Results for crystals of space group P3m1 that contain phosphorus: minimum direct gaps

Calculations with G0W0@PBE in VASP gave the minimum direct gaps of 15 crystals of space group P3m1 that contain phosphorus, which are listed in the table. The crystal structures had been relaxed with PBEsol before these calculations. The mean atomic mass column followed directly from each formula and was not calculated.

| crystal | minimum direct gap (eV) | mean atomic mass (u) |
|---|---|---|
| Al2AsP | 2.78 | 40.0 |
| Ga2BP3 | 1.65 | 40.5 |
| Al3As2P | 3.04 | 43.6 |
| AlGa5P6 | 2.51 | 46.8 |
| Al6As5P | 2.85 | 47.3 |
| AlBSbP | 1.84 | 47.6 |
| Ga6AsP5 | 2.09 | 54.0 |
| AlIn2P3 | 1.90 | 58.3 |
| GaInP2 | 1.39 | 61.6 |
| MgZnPI | 1.95 | 61.9 |
| AlIn3P4 | 1.76 | 61.9 |
| GaIn2P3 | 1.23 | 65.4 |
| AlIn3AsP3 | 1.23 | 67.4 |
| LaAlAsP | 1.10 | 67.9 |
| AlTlAsP | 0.62 | 84.3 |

Al3As2P had the largest minimum direct gap, at 3.04 eV, and AlTlAsP the smallest, at 0.62 eV. Crystals with a larger minimum direct gap mostly had a lower mean atomic mass. Ga6AsP5 (minimum direct gap 2.09 eV, mean atomic mass 54.0 u) and Ga2BP3 (minimum direct gap 1.65 eV, mean atomic mass 40.5 u) did not fit: the crystal with the larger minimum direct gap had the higher mean atomic mass.